## Point defects in crystals that contain chlorine and their distance to the site's neighbours and maximum atomic spin moment

This table covers 13 point defects in crystals that contain chlorine. Their distance to the site's neighbours and maximum atomic spin moment were calculated with r2SCAN using the unnamed code.

| crystal | crystal structure | defect | mean distance to neighbours (Å) | max. spin moment of an atom (μB) |
|---|---|---|---|---|
| K2PtCl4 | P4/mmm | S-doped, cell of 28 atoms | 2.208 | 0.33 |
| Rb2MnCl6 | Fm-3m | O-doped, cell of 36 atoms | 1.639 | 3.01 |
| Cu2WP2Cl2 | – | Ta-doped, sheet, cell of 28 atoms | 2.328 | 0.16 |
| Li5NCl2 | R-3m | C-doped, cell of 32 atoms | 2.140 | 0.46 |
| Rb2SnCl6 | Fm-3m | Al-doped, cell of 36 atoms | 2.318 | 0.11 |
| V2Br3Cl3 | – | 8.33% S, sheet | 2.236 | 1.76 |
| Rb3Cr2Cl9 | P6_3/mmc | Re-doped, cell of 28 atoms | 2.396 | 2.65 |
| Na4Li2MnCl8 | I4/mmm | Br-doped, cell of 30 atoms | 2.809 | 4.46 |
| SrBiClO2 | Cmcm | 25% Se | 3.632 | 0.43 |
| AcCl3 | P6_3/m | 25% Sr | 3.058 | 0.11 |
| K2PdCl4 | P4/mmm | Sr-doped, cell of 28 atoms | 3.046 | 0.17 |
| Th2BrN2Cl | P2_1/m | Se-doped, cell of 24 atoms | 3.547 | 0.40 |
| Cs2Tl2Cl3F3 | R3m | Pb-doped, cell of 30 atoms | 2.605 | 0.16 |

Across these crystals, maximum atomic spin moments and distances to the site's neighbours vary without evident connection.